A table of effective hole mass and effective electron mass for crystals of three elements

This table lists the effective hole mass and effective electron mass of 12 crystals of three elements. The values were calculated with PBE in FLEUR. The atomic positions and cells were relaxed with PBEsol beforehand. The calculations did not produce the mean atomic mass. It was worked out from the formula.

```json
[
  {"crystal": "CsSnCl3 (cubic perovskite)", "hole mass (mₑ)": 0.1, "electron mass (mₑ)": 0.14, "mean atomic mass (u)": 71.6},
  {"crystal": "Ag2HCl (R-3m)", "hole mass (mₑ)": 0.1, "electron mass (mₑ)": 0.08, "mean atomic mass (u)": 63.0},
  {"crystal": "SrIn2P2 (P6_3/mmc)", "hole mass (mₑ)": 0.1, "electron mass (mₑ)": 0.07, "mean atomic mass (u)": 75.8},
  {"crystal": "AgAuS (Cmcm)", "hole mass (mₑ)": 0.1, "electron mass (mₑ)": 0.12, "mean atomic mass (u)": 112.3},
  {"crystal": "Sc5AlN6 (Cm)", "hole mass (mₑ)": 0.4, "electron mass (mₑ)": 0.43, "mean atomic mass (u)": 28.0},
  {"crystal": "Mg6As3P (R-3m)", "hole mass (mₑ)": 0.5, "electron mass (mₑ)": 0.10, "mean atomic mass (u)": 40.2},
  {"crystal": "FePI (Pmn2_1)", "hole mass (mₑ)": 0.6, "electron mass (mₑ)": 1.60, "mean atomic mass (u)": 71.2},
  {"crystal": "ScGaN2 (R-3m)", "hole mass (mₑ)": 0.7, "electron mass (mₑ)": 0.51, "mean atomic mass (u)": 35.7},
  {"crystal": "VCoSi (half-Heusler)", "hole mass (mₑ)": 0.7, "electron mass (mₑ)": 0.35, "mean atomic mass (u)": 46.0},
  {"crystal": "LaLuO3 (I4/mcm)", "hole mass (mₑ)": 0.8, "electron mass (mₑ)": 0.93, "mean atomic mass (u)": 72.4},
  {"crystal": "BaCaO2 (P-6m2)", "hole mass (mₑ)": 0.9, "electron mass (mₑ)": 0.65, "mean atomic mass (u)": 52.4},
  {"crystal": "HfSiO4 (Cmmm)", "hole mass (mₑ)": 1.7, "electron mass (mₑ)": 0.52, "mean atomic mass (u)": 45.1}
]
```

In most cases, a larger effective electron mass goes with a larger effective hole mass. The trend does not hold for FePI and HfSiO4. FePI has an effective electron mass of 1.60 mₑ, while HfSiO4 has 0.52 mₑ. However, FePI has an effective hole mass of 0.6 mₑ, which is smaller than the 1.7 mₑ of HfSiO4. The table spans values of the effective electron mass from 0.07 mₑ to 1.60 mₑ. The top value is found for FePI. The bottom value is found for SrIn2P2.